We computed the minimum direct gaps of 9 crystals that contain oxygen at the HSE06@PBE level in GPAW 26.7.0, and the table gathers the values. Before the calculations reported here, each structure was relaxed with PBE+D3(BJ). We include the mean atomic mass for reference. It is obtained from the formula, not computed.

| crystal | mean atomic mass (u) | minimum direct gap (eV) |
|---|---|---|
| SnO (Pmn2_1) | 67 | 2.575 |
| Hg3B2O6 (R-3c) | 65 | 3.754 |
| In2Cd2O5 (P-3m1) | 59 | 1.747 |
| LiLaO2 (P4/mmm) | 44 | 2.601 |
| Al2SbAsO8 (P222) | 32 | 4.244 |
| Mg4H2O5 (P-3m1) | 16 | 6.236 |
| AlHO2 (Pmn2_1) | 15 | 7.818 |
| LiPH2O2 (C2/m) | 12 | 6.804 |
| LiH3CO3 (Pna2_1) | 9 | 7.278 |

Looking at the minimum direct gap, the largest value belongs to AlHO2 (7.818 eV) and the smallest to In2Cd2O5 (1.747 eV). Crystals with a higher mean atomic mass mostly show a smaller minimum direct gap, although not every pair need follow this. The trend does not hold for SnO and In2Cd2O5. Although the mean atomic mass of SnO is higher (67 u versus 59 u), its minimum direct gap (2.575 eV) is larger than that of In2Cd2O5 (1.747 eV). Splitting the table, we find a mean minimum direct gap of 7.034 eV for the 4 crystals that contain hydrogen and of 2.984 eV for all others.